## Calculated density and volume per atom for crystals that contain tin

Below are density and volume per atom of 12 crystals that contain tin. None of the values is measured. They were computed in MACE 0.3.16 with MACE-MPA-0. The formula determines the mean atomic mass. No calculation was involved.

```
crystal        structure  mean atomic mass (u)  density (g/cm³)  volume per atom (Å³)
SrTi2SnO6          Fm-3m                  39.8            5.382                12.281
Ti3SnO8             C222                  32.5            4.356                12.398
MnSnO3               R-3                  44.3            5.848                12.587
NaLiLa2Sn4O12         Pm                  48.7            6.159                13.138
Fe3Ni3Sn2          P-6m2                  72.6            8.852                13.625
Si3SnC2           Cmc2_1                  37.8            4.298                14.617
Cu6Sn5              C2/c                  88.6            8.044                18.294
Si2Sn             I4/mmm                  58.3            4.883                19.826
Ge2SnPb5C4          P3m1                 112.3            8.467                22.032
CdSnAs2             R-3m                  95.2            6.811                23.220
Cd2Sn4Se3S3         P2/m                  86.1            5.690                25.117
HfSnO4             F-43m                  60.2            3.320                30.109
```

The largest volume per atom belongs to HfSnO4, at 30.109 Å³. The smallest belongs to SrTi2SnO6, at 12.281 Å³. The volume per atom and the mean atomic mass tend to rise together. Crystals with a larger volume per atom mostly have a higher mean atomic mass. The trend fails for HfSnO4 and Cu6Sn5. By volume per atom, HfSnO4 is ahead: 30.109 Å³ against 18.294 Å³. By mean atomic mass, the result is lower for HfSnO4: 60.2 u against 88.6 u.